Calculated values of change in volume per atom, distance to the site's neighbours and substitution energy are given below for 12 point defects in crystals that contain germanium. All calculations used PET-OMat-S and were run in UPET 0.3.1.

| crystal | crystal structure | defect | change in volume (%) | mean distance to neighbours (Å) | substitution energy (eV) |
|---|---|---|---|---|---|
| Ti6Ni16Ge7 | Fm-3m | Hf-doped, cell of 29 atoms | 0.929 | 2.9667 | −0.441 |
| Fe2CoGe | F-43m | Mn-doped, cell of 32 atoms | −0.017 | 2.4912 | −0.165 |
| Si4GeSn | Cm | P-doped, cell of 36 atoms | −0.147 | 2.4442 | −0.093 |
| Cu2GeO4 | I4_1/amd | Al-doped, cell of 28 atoms | −0.450 | 1.7973 | −2.453 |
| Si6GeSn5 | P3m1 | Ga-doped, cell of 36 atoms | −1.342 | 2.4990 | −0.081 |
| W2MoSi4Ge2 | Cm | Sb-doped, cell of 27 atoms | 2.000 | 2.7460 | 1.482 |
| Pt2SiGe | P2_1/m | Ga-doped, cell of 32 atoms | 0.333 | 2.6968 | −0.104 |
| CuGe2As3 | Cc | Al-doped, cell of 36 atoms | −0.379 | 2.4814 | −0.736 |
| GeSn2N4 | Pm | C-doped, cell of 28 atoms | −1.600 | 2.1060 | 2.688 |
| Si3Ge5 | Pmm2 | Ga-doped, cell of 32 atoms | 0.080 | 2.4556 | 0.168 |
| LaCu2Ge2 | I4/mmm | Ru-doped, cell of 25 atoms | 0.636 | 2.4601 | 0.178 |
| SiGe | P2_1/m | S-doped, +2% biaxial strain in the (001) plane, cell of 32 atoms | 0.038 | 2.5360 | 1.004 |

A larger change in volume per atom tends to go with a larger distance to the site's neighbours, although not in every case. This does not hold for every pair. Ga-doped Si3Ge5 has the larger change in volume per atom (0.080 % against −1.342 % for Ga-doped Si6GeSn5), yet its distance to the site's neighbours is smaller: 2.4556 Å against 2.4990 Å. Energies are for neutral defects, referenced to the pure elements as the source and sink of atoms.